The surface energy and mean nearest-neighbour distance of films that contain germanium from calculation

The table lists the surface energy and mean nearest-neighbour distance of 9 films that contain germanium. I calculated all values with MACE-MPA-0 in MACE.

| crystal | crystal structure | film | surface energy (J/m²) | mean nearest-neighbour distance (Å) |
|---|---|---|---|---|
| BaPdSiGe2(100) | I4mm | 4.5 Å | 0.591 | 2.663 |
| Li2GeO3(100) | Cmc2_1 | 14.5 Å | 0.609 | 1.820 |
| Si2GeC(11-20) | R3m | 8.4 Å | 0.679 | 2.016 |
| Lu2Al2SiGe(100) | Imm2 | 4.0 Å | 0.964 | 2.629 |
| ZnCo2Ge(110) | Heusler | 8.0 Å | 1.302 | 2.446 |
| NiIrGe2(100) | Pmn2_1 | 7.2 Å | 1.369 | 2.403 |
| RhGe(001) | Pnma | 12.9 Å | 1.432 | 2.475 |
| WSiGe(110) | I4mm | 9.3 Å | 1.510 | 2.581 |
| MoGe(001) | P2_13 | 7.5 Å | 1.636 | 2.523 |

The surface energy is highest for MoGe(001) (1.636 J/m²) and lowest for BaPdSiGe2(100) (0.591 J/m²). The mean nearest-neighbour distance does not follow the surface energy in any clear way here.